All values in the table are calculated results: the lattice parameter b and lattice parameter a of 7 crystals of space group Fmmm that contain sulfur, obtained with SevenNet-0 in SevenNet.

| crystal | b (Å) | a (Å) |
|---|---|---|
| Ga2TeS | 11.2011 | 6.5266 |
| GaInTeS | 10.9114 | 7.0173 |
| Rb2Pt3S4 | 10.6730 | 6.6716 |
| GaTlTeS | 10.5595 | 7.2901 |
| Rb2Cu3S4 | 10.0343 | 6.0846 |
| Rb2Ni3S4 | 9.8911 | 5.9768 |
| Rb2Co3S4 | 9.6932 | 5.6681 |

The largest lattice parameter b we found belongs to Ga2TeS, at 11.2011 Å. The smallest belongs to Rb2Co3S4, at 9.6932 Å. Crystals with a larger lattice parameter a mostly also have a larger lattice parameter b. This does not hold for GaTlTeS and Ga2TeS, though: the lattice parameter a of GaTlTeS is larger (7.2901 Å compared with 6.5266 Å), yet its lattice parameter b is smaller than that of Ga2TeS (10.5595 Å compared with 11.2011 Å).